**Crystals of four elements: calculated minimum direct gaps**

In the table below are the minimum direct gaps of 10 crystals of four elements. These values were not taken from elsewhere but calculated by us with SCAN in GPAW. Before these calculations, the crystal structures had been relaxed with r2SCAN. The mean atomic mass in the table is not a result of the calculations but follows directly from the formula.

| crystal | minimum direct gap (eV) | mean atomic mass (u) |
|---|---|---|
| ScAg2BiS4 (P2/m) | 1.6 | 74.74 |
| AlIn2As2P (I-4m2) | 1.0 | 72.91 |
| GaInAg2S4 (I-4) | 1.1 | 66.07 |
| AlCuSeS (Cc) | 1.8 | 50.39 |
| BaSrZr2O6 (I-42m) | 4.1 | 50.34 |
| LaLuAl2O6 (P-3m1) | 4.3 | 46.38 |
| CuBSeS (P-4) | 1.8 | 46.35 |
| LaYAl2O6 (P-3m1) | 4.4 | 37.78 |
| YSc3Al2N6 (Cm) | 3.1 | 30.15 |
| TiSiN2O (Cc) | 2.8 | 23.99 |

Looking across the table, the minimum direct gap and the mean atomic mass mostly move in opposite directions, so that a larger minimum direct gap usually comes with a lower mean atomic mass. This tendency does not hold everywhere. LaLuAl2O6 has a larger minimum direct gap than TiSiN2O (4.3 eV against 2.8 eV), yet its mean atomic mass of 46.38 u is higher than the 23.99 u of TiSiN2O. The largest minimum direct gap in the table belongs to LaYAl2O6 (4.4 eV), and the smallest to AlIn2As2P (1.0 eV).